# Table of Young's modulus and elastic constant C44 for crystals that contain oxygen

The following table contains calculated Young's modulus and elastic constant C44 for 15 crystals that contain oxygen. The calculations were done with MACE-MPA-0 in MACE.

| crystal | structure | Young's modulus (GPa) | C44 (GPa) |
|---|---|---|---|
| LaGdCuO4 | I4mm | 149 | 35.50 |
| Sr2AgIO6 | Fm-3m | 82 | 23.44 |
| ScAlGaBiO6 | R3 | 174 | 61.28 |
| Li2Ta2PbO7 | I4/mmm | 173 | 76.27 |
| CaSnO3 | R-3 | 145 | 52.20 |
| NaSn2BiO6 | R3 | 146 | 58.55 |
| HfVO4 | P-42_1m | 236 | 89.28 |
| CaPbC2O6 | R-3 | 63 | 25.01 |
| Ga2CO | P3m1 | 131 | 40.87 |
| MgHfIn2O6 | P-3m1 | 117 | 46.21 |
| TaVO4 | P-42_1m | 235 | 84.08 |
| MgSiO3 | R3c | 333 | 120.23 |
| TiNbO4 | P-42_1m | 197 | 71.96 |
| ScTi2BiO6 | R3 | 117 | 44.47 |
| Sc2SeO2 | I4/mmm | 81 | 4.16 |

The Young's modulus and the elastic constant C44 mostly rise together in this table: a higher Young's modulus usually goes with a higher elastic constant C44. For LaGdCuO4 and MgHfIn2O6, the trend is reversed: LaGdCuO4 has the higher Young's modulus of the two (149 GPa and 117 GPa), but the elastic constant C44 of LaGdCuO4 (35.50 GPa) is lower than that of MgHfIn2O6 (46.21 GPa). Of the crystals in the table, MgSiO3 has the highest Young's modulus (333 GPa) and CaPbC2O6 the lowest (63 GPa).